11 crystals of space group Pm-3m were calculated with PW91 in FLEUR MaX-R8.1. The table gives their densities of states near the Fermi level. The crystal structures had been relaxed with PBE before these calculations. Mean atomic mass comes from the formula, not from the calculations.

| crystal | DOS within 0.2 eV of the Fermi level (states/eV per atom) | mean atomic mass (u) |
|---|---|---|
| Mn3InC | 1.1 | 58 |
| La3AlGe | 1.1 | 103 |
| La3AlB | 1.0 | 91 |
| MnIr3N | 0.8 | 129 |
| MgIr3N | 0.8 | 123 |
| La3AlC | 0.8 | 91 |
| Te | 0.6 | 128 |
| Bi | 0.6 | 209 |
| Sb | 0.5 | 122 |
| Li3TlTe3 | 0.4 | 87 |
| LaB6 | 0.1 | 29 |

No clear relation between mean atomic mass and density of states near the Fermi level appears in this table. For the remaining entries the mean density of states near the Fermi level is 0.6 states/eV per atom, against 1.0 states/eV per atom for the 3 that contain aluminium.